We collect here the maximum shift of a host atom and outward shift of the neighbours of 13 phosphorus vacancies in crystals that contain phosphorus. PBEsol calculations in VASP provide every value.

```
crystal      crystal structure                                                                 defect  max. shift of a host atom (Å)  mean outward shift of neighbours (Å)
LuNiP             half-Heusler                                            P vacancy, cell of 23 atoms                          0.127                                  0.13
BP                 zinc blende                                            P vacancy, cell of 53 atoms                          0.132                                  0.13
Al2GaIn3P6                P3m1                              P vacancy (site 3 of 6), cell of 35 atoms                          0.348                                 -0.32
Al4GaP5                    R3m                              P vacancy (site 3 of 5), cell of 29 atoms                          0.352                                 -0.22
Al4Ga4AsP7                P3m1                              P vacancy (site 3 of 7), cell of 47 atoms                          0.359                                 -0.22
AlB3P4                   P-4m2                              P vacancy (next to 2 B), cell of 31 atoms                          0.394                                  0.39
GaInP2                    P3m1                    P vacancy (next to 1 Ga and 3 In), cell of 35 atoms                          0.430                                 -0.21
Al3As2P                   P3m1  P vacancy, +1.2% biaxial strain in the (0001) plane, cell of 23 atoms                          0.527                                 -0.15
In3Sb2P                   Imm2                                            P vacancy, cell of 29 atoms                          0.539                                 -0.21
In5Sb2P3                    Cm                              P vacancy (site 3 of 3), cell of 29 atoms                          0.623                                 -0.18
Ga8Sb2As3P3                 Pm                              P vacancy (site 3 of 3), cell of 31 atoms                          0.626                                 -0.19
AlInSbP                    R3m                                            P vacancy, cell of 27 atoms                          0.703                                 -0.32
MgTi2P2O10              P2_1/c                                            P vacancy, cell of 29 atoms                          1.101                                  0.01
```

At the top of the range in maximum shift of a host atom stands the P vacancy in MgTi2P2O10 with 1.101 Å. At the bottom stands the P vacancy in LuNiP with 0.127 Å. We find no clear connection between the outward shift of the neighbours and the maximum shift of a host atom among these crystals.